Results for crystals of space group P-6m2: density of states near the Fermi level and formation energy

This table gives calculated values, not measured ones: the density of states near the Fermi level and formation energy of 10 crystals of space group P-6m2, obtained with PBEsol in VASP.

```json
[
  {"crystal": "Y2InAs3", "DOS within 0.2 eV of the Fermi level (states/eV per atom)": 0.2, "formation energy (eV/atom)": -0.892},
  {"crystal": "Ti4AlGaC2", "DOS within 0.2 eV of the Fermi level (states/eV per atom)": 0.3, "formation energy (eV/atom)": -0.797},
  {"crystal": "W2SiB", "DOS within 0.2 eV of the Fermi level (states/eV per atom)": 0.6, "formation energy (eV/atom)": -0.093},
  {"crystal": "NbMoBr2N2", "DOS within 0.2 eV of the Fermi level (states/eV per atom)": 0.9, "formation energy (eV/atom)": -0.103},
  {"crystal": "Ti4AlSiN2", "DOS within 0.2 eV of the Fermi level (states/eV per atom)": 0.5, "formation energy (eV/atom)": -1.347},
  {"crystal": "Mn6GaSn", "DOS within 0.2 eV of the Fermi level (states/eV per atom)": 1.4, "formation energy (eV/atom)": 0.077},
  {"crystal": "BaLu2Zr", "DOS within 0.2 eV of the Fermi level (states/eV per atom)": 1.2, "formation energy (eV/atom)": 0.216},
  {"crystal": "Ga2CdSiO6", "DOS within 0.2 eV of the Fermi level (states/eV per atom)": 0.1, "formation energy (eV/atom)": -1.573},
  {"crystal": "Y2AlP3", "DOS within 0.2 eV of the Fermi level (states/eV per atom)": 0.2, "formation energy (eV/atom)": -1.012},
  {"crystal": "Ti2SeS", "DOS within 0.2 eV of the Fermi level (states/eV per atom)": 0.5, "formation energy (eV/atom)": -1.388}
]
```

A higher density of states near the Fermi level tends to go with a higher formation energy in this table. The tendency does not hold between Ti2SeS and Y2InAs3: the density of states near the Fermi level is 0.5 states/eV per atom for Ti2SeS and 0.2 states/eV per atom for Y2InAs3, but the formation energy is -1.388 eV/atom for Ti2SeS and -0.892 eV/atom for Y2InAs3, so Ti2SeS has the lower formation energy. Among the 3 crystals that contain titanium, the mean formation energy is -1.177 eV/atom, against -0.483 eV/atom for all other entries.